## Table of volume per atom and c/a ratio: crystals of space group P6_3/mcm

Calculated values of volume per atom and c/a ratio follow for 6 crystals of space group P6_3/mcm. Method: PBEsol. Program: the unnamed code. The mean atomic mass comes from the formula, not from the calculations.

```
crystal  mean atomic mass (u)  volume per atom (Å³)   c/a
Mn5Ge3                     62                  13.0  0.69
Ti5Si3                     40                  15.0  0.69
Nb5Si3                     69                  15.9  0.70
Y5Ge3                      83                  24.3  0.75
RuBr3                      85                  26.8  0.89
La5Si3                     97                  28.5  0.75
```

Mean c/a ratio: 0.71 for the 3 crystals that contain silicon, 0.78 for the rest. On the whole, the volume per atom is larger where the c/a ratio is larger. RuBr3 and La5Si3 are an exception. The c/a ratio of RuBr3, 0.89, exceeds that of La5Si3, 0.75, yet the volume per atom of RuBr3 is smaller: 26.8 Å³ against 28.5 Å³.